We calculated the minimum direct gaps of 7 crystals that contain selenium. The method was HSEsol, and the program was VASP 6.6.1. The results fill the table below. These calculations start from structures that were already relaxed with PBEsol. No calculation went into the mean atomic mass. The formula determines it.

| crystal | minimum direct gap (eV) | mean atomic mass (u) |
|---|---|---|
| Mg6Se5S (P3m1) | 3.62 | 47.73 |
| Zn4TeSe2S (Pm) | 1.91 | 72.39 |
| NaGaSe2 (I-42d) | 2.70 | 62.66 |
| Li2Se (antifluorite) | 4.31 | 30.95 |
| Zn2TeSe (P3m1) | 1.41 | 84.33 |
| MgHgTeSe (P3m1) | 0.62 | 107.87 |
| IrSbSe (Pca2_1) | 1.91 | 130.98 |

There is a clear trend. A higher mean atomic mass tends to come with a smaller minimum direct gap. A few crystals may break it. IrSbSe and Zn2TeSe go against the trend. The mean atomic mass is 130.98 u for IrSbSe and 84.33 u for Zn2TeSe. But the minimum direct gap is 1.91 eV for IrSbSe and 1.41 eV for Zn2TeSe, so it is larger for IrSbSe. On average, the minimum direct gap is 1.31 eV for the 3 crystals that contain tellurium, and 3.13 eV for the others. Li2Se has the largest minimum direct gap in the table, at 4.31 eV. MgHgTeSe has the smallest, at 0.62 eV.